Listed here are the elastic constant C44 and longitudinal speed of sound of 8 crystals with the cubic perovskite structure, as obtained from PBE calculations run in Quantum ESPRESSO 7.5.

| crystal | C44 (GPa) | longitudinal speed of sound (km/s) |
|---|---|---|
| CsPbI3 | 3.46 | 2.3 |
| CsPbBr3 | 4.24 | 2.6 |
| CsPbCl3 | 5.10 | 3.0 |
| CsPbF3 | 10.62 | 3.3 |
| CsCaF3 | 22.84 | 4.5 |
| KBiO3 | 48.39 | 5.2 |
| KZnF3 | 31.78 | 5.5 |
| BaRuO3 | 84.29 | 6.0 |

The longitudinal speed of sound ranges from 2.3 km/s for CsPbI3 to 6.0 km/s for BaRuO3. If one sorts the crystals by longitudinal speed of sound, the elastic constant C44 mostly increases along with it: a higher longitudinal speed of sound tends to come with a higher elastic constant C44. One exception is KZnF3. Its longitudinal speed of sound is higher than that of KBiO3 (5.5 km/s against 5.2 km/s), and still its elastic constant C44, at 31.78 GPa, is lower than that of KBiO3, at 48.39 GPa. Averaged over the 4 crystals that contain lead, the longitudinal speed of sound is 2.8 km/s. The remaining crystals give a mean of 5.3 km/s. Going down a group in the series CsPbF3 3.3 km/s, CsPbCl3 3.0 km/s, CsPbBr3 2.6 km/s, CsPbI3 2.3 km/s, the longitudinal speed of sound decreases at every step.